Table of minimum optical phonon frequency, maximum zone-centre phonon frequency without LO shift and volume per atom for crystals of space group Cm

For 8 crystals of space group Cm, the table gives the minimum optical phonon frequency, maximum zone-centre phonon frequency without LO shift and volume per atom as calculated with PBEsol in VASP.

| crystal | min. optical phonon at Γ (cm⁻¹) | max. phonon at Γ, no LO shift (cm⁻¹) | volume per atom (Å³) |
|---|---|---|---|
| GaAl3As4 | 65.0 | 359.33 | 22.871 |
| AlGa3Sb2As2 | 46.8 | 351.64 | 25.698 |
| Bi3SbTe5Se | 34.0 | 154.15 | 32.239 |
| NbVO5 | 80.7 | 964.11 | 12.940 |
| Mg3CdTe4 | 31.2 | 274.62 | 33.618 |
| Si3Ge3SnC | 88.1 | 698.07 | 19.280 |
| Si5GeSn2 | 28.3 | 438.15 | 23.536 |
| AlIn2SbAs2 | 43.8 | 337.24 | 28.258 |

On the whole, the volume per atom is smaller where the maximum zone-centre phonon frequency without LO shift is higher. The tendency does not hold for Mg3CdTe4 and Bi3SbTe5Se: Mg3CdTe4 has the higher maximum zone-centre phonon frequency without LO shift, 274.62 cm⁻¹ against 154.15 cm⁻¹, but a larger volume per atom, 33.618 Å³ against 32.239 Å³. Grouping the crystals helps here: the 3 that contain antimony have a mean volume per atom of 28.732 Å³, the rest a mean of 22.449 Å³. Keep in mind that some of these crystals exist only on paper. Whether each of them can be made is not something these calculations tell us.